For 16 crystals that contain nickel, the formation energy and maximum atomic spin moment were calculated with PBE using VASP. The results are collected in the following table. Unlike the other columns, the mean atomic mass is derived from the formula alone and not from the calculations.

```
crystal             formation energy (eV/atom)  mean atomic mass (u)  max. spin moment of an atom (μB)
Mn3Ni3BiP2 (P-6)                        -0.235                    68                               2.9
Fe5Ni4Pt (Pmmm)                         -0.086                    71                               2.7
Fe4Ni (Fmmm)                             0.008                    56                               2.5
Co2NiIr (P3m1)                           0.059                    92                               1.8
Ni3Pt5 (Cmm2)                           -0.046                   144                               0.9
NiPt (P4/nmm)                           -0.036                   127                               0.7
NiCu2Pt (P3m1)                           0.003                    95                               0.5
V3Co2NiSi3 (P3m1)                       -0.297                    46                               0.4
Hf3Co3Ni (R-3)                          -0.393                   110                               0.3
Ti5Ni15B (P4/mmm)                       -0.379                    54                               0.1
Ti3VNi2 (Fd-3m)                         -0.240                    52                               0.0
Sr5Ni17Ge8 (Amm2)                       -0.375                    67                               0.0
Y6CdNi2 (Immm)                          -0.302                    85                               0.0
CaLu2In7Ni2 (R-3m)                      -0.219                   109                               0.0
VNiSi (Pnma)                            -0.587                    46                               0.0
La3Ga2Ni2 (Pbcm)                        -0.518                    96                               0.0
```

Crystals with a larger maximum atomic spin moment tend to have a higher formation energy as well, although the relation is not strict. Against this tendency, Mn3Ni3BiP2 has a larger maximum atomic spin moment than NiCu2Pt (2.9 μB and 0.5 μB) but a lower formation energy (-0.235 eV/atom and 0.003 eV/atom).